# Calculated band gap and mean nearest-neighbour distance for crystals of space group I4_1/amd

We used VASP with LDA to calculate the band gap and mean nearest-neighbour distance of 11 crystals of space group I4_1/amd, and the table summarizes what came out.

```
crystal  band gap (eV)  mean nearest-neighbour distance (Å)
SiGeO4           2.251                                1.667
BiVO4            2.307                                1.821
WO2              0.000                                1.972
MoB              0.000                                2.072
Si               0.000                                2.466
SrSi2            0.000                                2.583
LaSi2            0.000                                2.600
ThSi2            0.000                                2.614
Sn               0.000                                2.995
In               0.000                                3.000
Bi               0.000                                3.209
```

Of all the crystals listed, Bi has the largest mean nearest-neighbour distance (3.209 Å) and SiGeO4 the smallest (1.667 Å). There is a general tendency for the mean nearest-neighbour distance to be smaller where the band gap is larger. BiVO4 and SiGeO4 run against this tendency. Although the band gap of BiVO4 is larger, 2.307 eV as against 2.251 eV, its mean nearest-neighbour distance (1.821 Å) is larger than that of SiGeO4 (1.667 Å).